# Distance to the site's neighbours, change in volume per atom and substitution energy for a set of point defects in crystals that contain silicon

The distance to the site's neighbours, change in volume per atom and substitution energy listed here for 13 point defects in crystals that contain silicon are calculated values (PET-OMat-S, UPET).

```
crystal	crystal structure	defect	mean distance to neighbours (Å)	change in volume (%)	substitution energy (eV)
NiSi2	fluorite	Zr-doped, cell of 24 atoms	2.632	5.6	2.23
SrAlSi	P-6m2	Bi-doped, cell of 24 atoms	2.723	3.3	0.80
Si4GeC3	Amm2	Sb-doped, cell of 32 atoms	2.398	2.0	2.52
AlMoSi	P3_212	In-doped, cell of 27 atoms	2.767	2.0	1.87
Si4Ge3C	P-43m	In-doped, cell of 32 atoms	2.312	2.0	0.56
Si2GeC	P-4m2	Bi-doped, cell of 32 atoms	2.742	1.9	2.02
TiReSi	P-62m	Mo-doped, cell of 27 atoms	2.495	0.4	0.22
Hf2TiVSi4	Pm	W-doped, cell of 32 atoms	2.670	0.1	0.63
CaSi2	R-3m	Ga-doped, −1.2% biaxial strain in the (0001) plane, cell of 48 atoms	2.453	0.0	0.42
Zr3Ti3SiGe2	P-62m	As-doped, cell of 54 atoms	2.810	-0.1	-0.81
ReSi	P2_13	Mn-doped, cell of 32 atoms	2.709	-0.8	-0.43
Si3Ge	P-4m2	Co-doped, cell of 32 atoms	2.234	-0.9	1.80
SiGe5Sn2	P3m1	P-doped, cell of 32 atoms	2.450	-2.1	0.18
```

Sorting by change in volume per atom roughly sorts by substitution energy as well, with higher substitution energies mostly among crystals of larger change in volume per atom. Not every pair fits. Although the change in volume per atom of Mo-doped TiReSi is larger than that of Co-doped Si3Ge (0.4 %, -0.9 %), its substitution energy, 0.22 eV, is lower than the 1.80 eV of Co-doped Si3Ge. The largest change in volume per atom belongs to Zr-doped NiSi2, at 5.6 %, and the smallest change in volume per atom to P-doped SiGe5Sn2, at -2.1 %. The defects are neutral, and their energies are for atoms exchanged with the pure elements.